Table of mean nearest-neighbour distance and density for crystals of space group C2

For 14 crystals of space group C2, the mean nearest-neighbour distance and density were calculated with PBE using VASP 6.6.1. The results are collected in the following table. Mean atomic masses are also listed. They follow from the formula of each crystal rather than from the calculations.

| crystal | mean atomic mass (u) | mean nearest-neighbour distance (Å) | density (g/cm³) |
|---|---|---|---|
| LaB3O6 | 26.7 | 1.482 | 3.732 |
| CaZrNb2O8 | 37.1 | 1.952 | 5.125 |
| CdSi2PbO7 | 44.3 | 1.746 | 5.633 |
| Ag4SiCO6 | 47.3 | 1.685 | 4.840 |
| Ge2TeS3 | 61.5 | 2.318 | 3.562 |
| Co4SiGe7 | 64.4 | 2.441 | 7.440 |
| Ta3Nb3C5N | 74.6 | 2.140 | 10.205 |
| Hf4NbAlC6 | 75.5 | 2.265 | 10.483 |
| Ta3Nb3PN5 | 76.9 | 2.222 | 10.799 |
| In2Cu2Se3S | 78.2 | 2.420 | 5.299 |
| ZrHfSi2Ge2 | 78.5 | 2.694 | 7.558 |
| In2AgAuI2N2 | 102.0 | 2.335 | 6.734 |
| Ti3Al4W9 | 119.1 | 2.564 | 12.595 |
| ScTaGe2Pb2 | 130.9 | 2.857 | 10.278 |

The data suggest that mean atomic mass and mean nearest-neighbour distance are linked, in the sense that a larger mean nearest-neighbour distance is mostly found together with a higher mean atomic mass. A counterexample is provided by Ta3Nb3PN5 and Co4SiGe7. The former has the higher mean atomic mass, 76.9 u as opposed to 64.4 u, but the smaller mean nearest-neighbour distance, 2.222 Å as opposed to 2.441 Å. Among the entries, ScTaGe2Pb2 has the largest mean nearest-neighbour distance, at 2.857 Å, and LaB3O6 has the smallest mean nearest-neighbour distance, at 1.482 Å.